Films that contain oxygen: calculated band gap and electron affinity

Here we give the band gap and electron affinity for 10 films that contain oxygen. These are calculated values, obtained with PBE in VASP. The crystal structures used here had been relaxed beforehand with PBEsol.

```
crystal        crystal structure    film  band gap (eV)  electron affinity (eV)
HgSO4(100)                Pmn2_1  16.4 Å          1.544                   6.016
LiAlO2(001)             P4_12_12   4.7 Å          3.531                   2.542
LaGaO3(100)                 Pnma  11.0 Å          2.720                   3.224
TiGeO4(010)                 Cmmm   9.6 Å          0.765                   6.669
Sc2Si2O7(110)               C2/m   5.1 Å          3.757                   3.227
SrCaO4(100)                 I422   9.7 Å          2.396                   1.353
Zn2SO(110)                P4/mmm   7.1 Å          0.504                   4.617
SiO2(001)                 rutile   6.7 Å          2.398                   4.400
CdSnO3(11-20)                R-3   8.2 Å          1.252                   5.581
TiO2(001)                   C2/m   6.3 Å          2.548                   4.321
```

SrCaO4(100) and TiGeO4(010) mark the lower and upper limits of the electron affinity, with 1.353 eV and 6.669 eV respectively. Crystals with a larger electron affinity tend to have a smaller band gap, though not without exceptions. The rule does not hold for every pair. Although Sc2Si2O7(110) has the larger electron affinity (3.227 eV, compared with 1.353 eV for SrCaO4(100)), its band gap of 3.757 eV is larger than the 2.396 eV of SrCaO4(100).